Below are mean nearest-neighbour distance and band gap of 19 films that contain fluorine. The values come from PBEsol calculations run in SIESTA.

```
crystal          crystal structure                              film  mean nearest-neighbour distance (Å)  band gap (eV)
CsSO2F(010)                   Pnma                             9.5 Å                                1.865          3.728
Li2F(11-20)              CdI2 type                             5.8 Å                                1.889          0.000
CsAsF6(11-20)                  R-3                            11.1 Å                                1.950          4.725
MgF2(100)                   rutile                            11.6 Å                                1.978          6.239
MgZnF4(100)                P-42_1m                             9.5 Å                                1.980          4.767
FeNiF4(010)                   Cmmm                             6.7 Å                                2.007          0.000
Si4F(111)                        –  13 Å, H-capped, F at the surface                                2.072          0.738
CaHfO2F2(11-20)                R3m                             7.4 Å                                2.073          4.406
CaF2(010)                   Pmc2_1                             4.2 Å                                2.177          5.876
Ge3Sn3F2(10-10)                  –  11 Å, H-capped, F at the surface                                2.225          0.000
CdF2(110)                 fluorite                             5.8 Å                                2.292          2.702
ZnCdPF(11-20)                P-6m2                             6.1 Å                                2.294          1.017
NaF(001)                 rock salt                            13.9 Å                                2.319          6.074
Ge2Sn2F(0001)                    –  14 Å, H-capped, F at the surface                                2.321          0.000
PbF2(010)                     Pnma                             3.9 Å                                2.344          4.609
SrF2(311)                 fluorite                            10.6 Å                                2.366          5.756
Cs2PtBr4F2(110)                  –             8 Å, F at the surface                                2.469          1.534
Na2ClF(110)                 P4/mmm                            13.3 Å                                2.480          5.160
BaSrI2F2(11-20)               R-3m                             6.4 Å                                2.832          3.287
```

At the top of the mean nearest-neighbour distance range is BaSrI2F2(11-20) with 2.832 Å. At the bottom is CsSO2F(010) with 1.865 Å. Mean nearest-neighbour distance and band gap show no clear relation in this table. The mean nearest-neighbour distance of CsSO2F(010) and Li2F(11-20) is almost equal, 1.865 Å and 1.889 Å. Their band gap differs clearly: 3.728 eV against 0.000 eV.